This table covers 9 crystals with the half-Heusler structure. For each crystal it gives the transverse speed of sound and elastic constant C12. The values come from calculations with PET-OMat-S, run in UPET.

| crystal | transverse speed of sound (km/s) | C12 (GPa) |
|---|---|---|
| PtIrGe | 2.12 | 189.66 |
| TaIrGe | 2.00 | 178.03 |
| CoNiSi | 1.76 | 151.05 |
| VFeSi | 3.55 | 128.97 |
| NbFeP | 3.82 | 121.99 |
| CuAgPt | 1.33 | 105.21 |
| MnPtAs | 1.67 | 100.18 |
| YPtSn | 1.29 | 66.47 |
| BaSrGe | 1.58 | 9.27 |

No crystal in the table has an elastic constant C12 above that of PtIrGe, which is 189.66 GPa. None has an elastic constant C12 below that of BaSrGe, which is 9.27 GPa. Crystals with a higher transverse speed of sound mostly have a higher elastic constant C12 as well. NbFeP and TaIrGe go against this tendency. The transverse speed of sound of NbFeP is higher, at 3.82 km/s against 2.00 km/s. Yet its elastic constant C12 is lower, at 121.99 GPa against 178.03 GPa.